### Comparing ionisation energy, electron affinity and band gap across sheets that contain oxygen

Below are 7 sheets that contain oxygen. Their ionisation energy, electron affinity and band gap come from calculations with PBE in CP2K 2026.2. The relaxation of the structures was done beforehand, with PBE+D3(BJ).

```
crystal                          form  ionisation energy (eV)  electron affinity (eV)  band gap (eV)
TaVO5                        2 layers                    8.65                     6.8          1.813
Nb2O5                    single layer                    9.31                     6.5          2.832
PtO2      parallel, O over a deeper O                    6.92                     5.4          1.495
WMoO4                        2 layers                    6.38                     5.4          0.975
WO2                      single layer                    6.74                     5.3          1.415
CdMoTeO6                     2 layers                    8.31                     5.2          3.110
NbIBrO                   single layer                    5.58                     4.8          0.791
```

The band gap and the ionisation energy tend to rise together. A crystal with a larger band gap usually has a higher ionisation energy too. Compare CdMoTeO6 with TaVO5. The band gap is larger for CdMoTeO6 (3.110 eV) than for TaVO5 (1.813 eV). But the ionisation energy of CdMoTeO6 (8.31 eV) is lower than that of TaVO5 (8.65 eV). In the table, the ionisation energy ranges from 5.58 eV for NbIBrO to 9.31 eV for Nb2O5. So Nb2O5 has the highest ionisation energy and NbIBrO the lowest ionisation energy.